Using PBEsol in GPAW, we calculated the band gaps of 8 crystals of space group Pmc2_1 that contain nitrogen, and the results are collected in the table below. The structures used here come from an earlier relaxation with r2SCAN, a different method from the one used for the values. Unlike the other columns, the mean atomic mass was not calculated but simply read off the chemical formula.

| crystal | mean atomic mass (u) | band gap (eV) |
|---|---|---|
| AlBN2 | 16 | 4.0 |
| Al2PN | 25 | 0.5 |
| ZnAlNO | 31 | 1.9 |
| GaAlN2 | 31 | 3.0 |
| ZnGaNO | 41 | 1.2 |
| InAlN2 | 42 | 1.3 |
| ZnInNO | 53 | 0.1 |
| In2PN | 69 | 0.0 |

On the whole, crystals with a higher mean atomic mass have a smaller band gap, though the rule is not strict. The comparison of InAlN2 with Al2PN goes against the trend. With 42 u to 25 u, InAlN2 has the higher mean atomic mass, but with 1.3 eV to 0.5 eV, its band gap is the larger of the two. The band gap spans the range from 0.0 eV for In2PN to 4.0 eV for AlBN2.